Crystals that contain manganese: maximum atomic spin moments

This brief covers 11 crystals that contain manganese. Their maximum atomic spin moments, as listed in the table, were calculated with PBEsol in VASP 6.6.1. The values of mean atomic mass derive from the composition, not from the calculations.

| crystal | structure | max. spin moment of an atom (μB) | mean atomic mass (u) |
|---|---|---|---|
| MnFe2CoB4 | Pm | 1.6 | 33.60 |
| MgMn3C | Pm-3m | 1.8 | 40.23 |
| Mn2Co2N | Cmmm | 2.4 | 48.35 |
| Sc5MnAl2C2 | I4/mmm | 2.9 | 35.77 |
| LaMnO3 | cubic perovskite | 3.1 | 48.37 |
| MnFeNi5Pt | Amm2 | 3.3 | 74.92 |
| CaMgMn2Bi4 | Pmm2 | 3.5 | 126.27 |
| MnInCu2 | Heusler | 3.5 | 74.21 |
| Mn2NiSe2S | P3m1 | 3.8 | 59.76 |
| Li2Nb3MnO8 | R3m | 3.9 | 33.97 |
| Mn3ZnF8 | P-42m | 4.6 | 31.85 |

In terms of maximum atomic spin moment, Mn3ZnF8 (4.6 μB) and MnFe2CoB4 (1.6 μB) mark the two ends of the range. Within this set, the maximum atomic spin moment shows no consistent dependence on the mean atomic mass. A close agreement in mean atomic mass between MnFe2CoB4 (33.60 u) and Li2Nb3MnO8 (33.97 u) is not reflected in their maximum atomic spin moment, which is 1.6 μB for MnFe2CoB4 and 3.9 μB for Li2Nb3MnO8.